Computed change in volume per atom, substitution energy and distance to the site's neighbours across antimony-doped crystals

The table lists change in volume per atom, substitution energy and distance to the site's neighbours for 8 antimony-doped crystals, calculated with PBE+D3(BJ) in VASP 6.6.1.

```
crystal   crystal structure                                                                 defect  change in volume (%)  substitution energy (eV)  mean distance to neighbours (Å)
NbMoS4                P-6m2                                             Sb-doped, cell of 24 atoms                 4.218                       4.5                             2.57
HfTiSe4               P-3m1                                             Sb-doped, cell of 24 atoms                 4.068                       3.0                             2.71
WMoSe3S                P3m1                                             Sb-doped, cell of 36 atoms                 2.598                       4.4                             2.67
WMoTeS3                P3m1                                             Sb-doped, cell of 36 atoms                 2.066                       4.1                             2.81
TiSn2S6               P-3m1                                             Sb-doped, cell of 36 atoms                 1.754                       3.1                             2.58
ReMoSeS3               P3m1     Sb-doped, −3% biaxial strain in the (0001) plane, cell of 24 atoms                 0.317                       0.2                             2.81
WMoTe2S2               P3m1                                             Sb-doped, cell of 24 atoms                -0.312                       0.9                             2.78
PbI2              CdI2 type  Sb-doped, −0.75% biaxial strain in the (0001) plane, cell of 27 atoms                -0.941                       2.3                             3.13
```

Across the table, changes in volume per atom and substitution energies mostly rise together. Not every pair follows the rule. The change in volume per atom of Sb-doped HfTiSe4 is larger than that of Sb-doped WMoTeS3, 4.068 % against 2.066 %, yet its substitution energy, 3.0 eV, is lower than that of Sb-doped WMoTeS3, 4.1 eV.

A further exception involves Sb-doped ReMoSeS3 and Sb-doped PbI2. Of the two, Sb-doped ReMoSeS3 has the larger change in volume per atom (0.317 % versus -0.941 %) and yet the lower substitution energy (0.2 eV versus 2.3 eV). Of all entries, Sb-doped ReMoSeS3 shows the lowest substitution energy, 0.2 eV, and Sb-doped NbMoS4 the highest substitution energy, 4.5 eV. Each defect is neutral. Atoms removed or added are exchanged with the pure elements.